### A table of mean nearest-neighbour distance, formation energy and density for crystals of space group Imm2 that contain nitrogen

Using VASP with r2SCAN, the mean nearest-neighbour distance, formation energy and density of 13 crystals of space group Imm2 that contain nitrogen were calculated, and they are listed in the following table.

| crystal | mean nearest-neighbour distance (Å) | formation energy (eV/atom) | density (g/cm³) |
|---|---|---|---|
| Zr3HfNbN5 | 2.25 | -1.8249 | 8.7 |
| HfTi3NbN5 | 2.14 | -1.8113 | 7.9 |
| TiTaVN3 | 2.10 | -1.4177 | 9.2 |
| Hf2TiNb2C2N3 | 2.20 | -1.3952 | 9.8 |
| Hf2Ti2NbC4N | 2.20 | -1.2185 | 9.0 |
| TiNb3N2 | 2.10 | -1.0716 | 7.4 |
| Ta3WN4 | 2.21 | -1.0614 | 15.2 |
| Ti2W2CN | 2.06 | -0.6134 | 10.9 |
| Ga5P4N | 2.20 | -0.4419 | 4.4 |
| AlB3P2N2 | 1.70 | -0.3711 | 2.2 |
| Ga5As4N | 2.26 | -0.3584 | 5.5 |
| W2MoN3 | 2.16 | -0.2704 | 13.7 |
| Ga5Sb4N | 2.39 | -0.1008 | 5.7 |

Ga5Sb4N has the highest formation energy in the table, -0.1008 eV/atom, and Zr3HfNbN5 has the lowest, -1.8249 eV/atom. Comparing the formation energy with the density across the table reveals no clear pattern. With a formation energy of -1.0716 eV/atom, TiNb3N2 is very close to Ta3WN4 (-1.0614 eV/atom), but its density of 7.4 g/cm³ differs clearly from the 15.2 g/cm³ of Ta3WN4. The 4 crystals that contain hafnium have a mean formation energy of -1.5625 eV/atom, while the others have one of -0.6341 eV/atom. For Ga5P4N -0.4419 eV/atom, Ga5As4N -0.3584 eV/atom, Ga5Sb4N -0.1008 eV/atom, one element goes down its group from crystal to crystal, and each step raises the formation energy.